### Table of bulk modulus, Poisson's ratio, isotopically pure lattice thermal conductivity at 300 K and Young's modulus across crystals that contain sulfur

The following table gives calculated bulk modulus, Poisson's ratio, isotopically pure lattice thermal conductivity at 300 K and Young's modulus for 12 crystals that contain sulfur. The calculations used PET-OMat-S and were carried out in UPET.

```
crystal      structure  bulk modulus (GPa)  Poisson's ratio  lattice thermal conductivity at 300 K, single isotopes (W/(m K))  Young's modulus (GPa)
NaIrS2           P-3m1                  72           0.2792                                                                14                  94.84
Zn5TeSeS3          R3m                  58           0.2947                                                                 7                  72.35
Li8SeS3          Pm-3m                  38           0.1890                                                                 7                  70.86
NaInS2            R-3m                  47           0.2557                                                                 2                  68.30
MgZn2SeS2        I-4m2                  59           0.3090                                                                12                  68.15
Zn3TeSeS          Imm2                  54           0.2920                                                                 9                  67.55
MgZn2SeS2         P3m1                  59           0.3152                                                                13                  65.08
Li8Se3S          Pm-3m                  33           0.1972                                                                 6                  60.18
CdS        zinc blende                  54           0.3461                                                                18                  49.40
Mg2SeS           P-4m2                  49           0.3455                                                                17                  45.83
Cd3TeSeS          Imm2                  43           0.3428                                                                 4                  40.78
In2Se2S           Imm2                  19           0.2324                                                                 2                  30.21
```

In most rows, a higher bulk modulus is paired with a higher isotopically pure lattice thermal conductivity at 300 K. Treat this as a tendency, not a rule. Zn5TeSeS3 and Mg2SeS go against this tendency. The bulk modulus of Zn5TeSeS3 (58 GPa) is higher than that of Mg2SeS (49 GPa), yet its isotopically pure lattice thermal conductivity at 300 K (7 W/(m K)) is lower than the isotopically pure lattice thermal conductivity at 300 K of Mg2SeS (17 W/(m K)). Group the rows into the 3 crystals that contain magnesium and the rest. The first group has a mean isotopically pure lattice thermal conductivity at 300 K of 14 W/(m K), the second a mean of 8 W/(m K).